### Calculated bulk modulus and formation energy of crystals that contain lanthanum

Using MACE with MACE-MPA-0, I obtained bulk modulus and formation energy for 11 crystals that contain lanthanum. These are listed in the table.

| crystal | structure | bulk modulus (GPa) | formation energy (eV/atom) |
|---|---|---|---|
| LaCo2SiGe | I4mm | 109.54 | -0.67 |
| La3InC | Pm-3m | 51.07 | -0.37 |
| LaScAl2O6 | P-3m1 | 153.71 | -3.25 |
| CaLa2TiO6 | P2_1/c | 138.97 | -3.46 |
| La2Al4Ag3Au3 | Amm2 | 88.07 | -0.52 |
| RbLaAu4O8 | I-4 | 88.32 | -1.08 |
| LaTa2AlO8 | Cm | 123.29 | -3.09 |
| LaSc2InO6 | R3 | 123.22 | -3.04 |
| La4Zr2HfO12 | R-3 | 138.89 | -3.62 |
| La2YScO6 | Pm | 78.53 | -3.59 |
| LaSnB12 | P4/mmm | 181.94 | -0.22 |

The highest bulk modulus in the table belongs to LaSnB12 (181.94 GPa), the lowest to La3InC (51.07 GPa). No clear connection between the formation energy and the bulk modulus shows up in these results.

The results do not establish that all of these crystals can be made. Some of them are only known on paper.